## Computed effective hole mass, band gap and mean nearest-neighbour distance of crystals that contain lithium

For 6 crystals that contain lithium, we calculated effective hole mass, band gap and mean nearest-neighbour distance with PBEsol as implemented in VASP, and the results are collected below.

| crystal | hole mass (mₑ) | band gap (eV) | mean nearest-neighbour distance (Å) |
|---|---|---|---|
| Li2S (Pn-3m) | 2.438 | 2.8 | 2.2513 |
| CsLiH2O2 (Pm) | 1.447 | 3.0 | 1.4481 |
| RbLiNb2O6 (R32) | 1.894 | 1.7 | 2.1007 |
| LiBrO3 (R3m) | 0.950 | 3.6 | 1.7291 |
| NaLiS2 (P-6m2) | 1.445 | 1.1 | 2.4435 |
| CaLiGaP2 (I-4m2) | 0.384 | 0.4 | 2.5739 |

- On the whole, a crystal with a larger mean nearest-neighbour distance usually has a smaller band gap.
- The tendency does not hold for Li2S and RbLiNb2O6. The mean nearest-neighbour distance is 2.2513 Å for Li2S and 2.1007 Å for RbLiNb2O6, while the band gap is 2.8 eV and 1.7 eV respectively, so the band gap of Li2S is larger.
- Looking at the mean nearest-neighbour distance, CaLiGaP2 sits at the top with 2.5739 Å, while CsLiH2O2 is at the bottom with 1.4481 Å.